Table of formation energy, mean nearest-neighbour distance and density for crystals of space group P4/mmm

The table lists formation energy, mean nearest-neighbour distance and density for 13 crystals of space group P4/mmm, calculated with SevenNet-0 in SevenNet 0.13.0.

```
crystal	formation energy (eV/atom)	mean nearest-neighbour distance (Å)	density (g/cm³)
ZrHfO4	-3.41	2.2073	8.30
Sr2NbSbO6	-2.38	2.2210	5.52
LaYIn2O6	-2.09	2.2420	6.42
Ba3TaSn2O9	-2.49	2.2429	7.28
Cs2ScTa2O8	-2.40	2.2892	5.81
Na6BrClO2	-1.47	2.4695	2.48
ZnAlFe2Co4	-0.17	2.4779	7.78
Rb2SnPbF6	-2.45	2.5804	4.55
WSiGe	-0.17	2.6701	10.77
NaSbS2	-0.57	2.7160	3.98
TaW2Mo	-0.17	2.7771	16.23
NbW3	-0.14	2.7823	16.13
K2GaAuI6	-0.84	3.0905	4.64
```

Formation energy tends to be higher where mean nearest-neighbour distance is larger. Rb2SnPbF6 and LaYIn2O6 go against this: Rb2SnPbF6 has the larger mean nearest-neighbour distance (2.5804 Å against 2.2420 Å) but the lower formation energy (-2.45 eV/atom against -2.09 eV/atom).

K2GaAuI6 and ZnAlFe2Co4 give another counterexample. The mean nearest-neighbour distance of K2GaAuI6, 3.0905 Å, is larger than the 2.4779 Å of ZnAlFe2Co4, while the formation energy of K2GaAuI6, -0.84 eV/atom, is lower than the -0.17 eV/atom of ZnAlFe2Co4. ZrHfO4 and LaYIn2O6 differ little in mean nearest-neighbour distance, 2.2073 Å against 2.2420 Å, yet clearly in formation energy, -3.41 eV/atom against -2.09 eV/atom.